## Films that contain tin: electron affinity, ionisation energy and minimum direct gap

The table holds 13 films that contain tin with their electron affinity, ionisation energy and minimum direct gap, all calculated with PBE0@PBE using GPAW. I used structures relaxed beforehand with PBE.

| crystal | crystal structure | film | electron affinity (eV) | ionisation energy (eV) | minimum direct gap (eV) |
|---|---|---|---|---|---|
| Li2SnN2(10-11) | P-3m1 | 10.1 Å | 2.176 | 4.896 | 2.94 |
| CdSn2O3(100) | C2/m | 9.1 Å | 2.381 | 5.422 | 3.08 |
| K2Sn2SbAs(11-20) | P3m1 | 6.5 Å | 2.469 | 3.875 | 1.41 |
| GeSnN2(010) | Ima2 | 3.9 Å | 3.232 | 5.839 | 2.88 |
| SnPb2SeS2(010) | Cm | 6.4 Å | 3.361 | 5.107 | 1.99 |
| SnPbSeS(11-20) | R3m | 6.4 Å | 3.534 | 4.986 | 1.83 |
| CsKSnCl6(110) | F-43m | 11.1 Å | 3.911 | 8.668 | 4.76 |
| Tl2CdSnTe4(100) | I-42m | 4.3 Å | 4.033 | 5.905 | 2.25 |
| SiSnC2(11-20) | P6_3mc | 8.4 Å | 4.127 | 5.493 | 1.48 |
| HfSnS4(110) | I4_1/a | 8.8 Å | 4.503 | 6.916 | 2.44 |
| Cs2SnI6(111) | Fm-3m | 13.9 Å | 4.874 | 6.807 | 1.93 |
| Ge2SnN4(010) | P2_1/m | 8.1 Å | 5.148 | 6.971 | 1.82 |
| ZnSnO3(10-11) | R-3 | 8.9 Å | 5.158 | 8.642 | 3.48 |

On the whole the electron affinity goes up with the ionisation energy, with some exceptions. One exception is CsKSnCl6(110): its ionisation energy is higher than that of Cs2SnI6(111) (8.668 eV against 6.807 eV), yet its electron affinity is smaller (3.911 eV against 4.874 eV).

The ionisation energy hardly separates CdSn2O3(100) from SiSnC2(11-20) (5.422 eV against 5.493 eV), while the electron affinity does: 2.381 eV against 4.127 eV. I get the lowest ionisation energy for K2Sn2SbAs(11-20) (3.875 eV) and the highest ionisation energy for CsKSnCl6(110) (8.668 eV).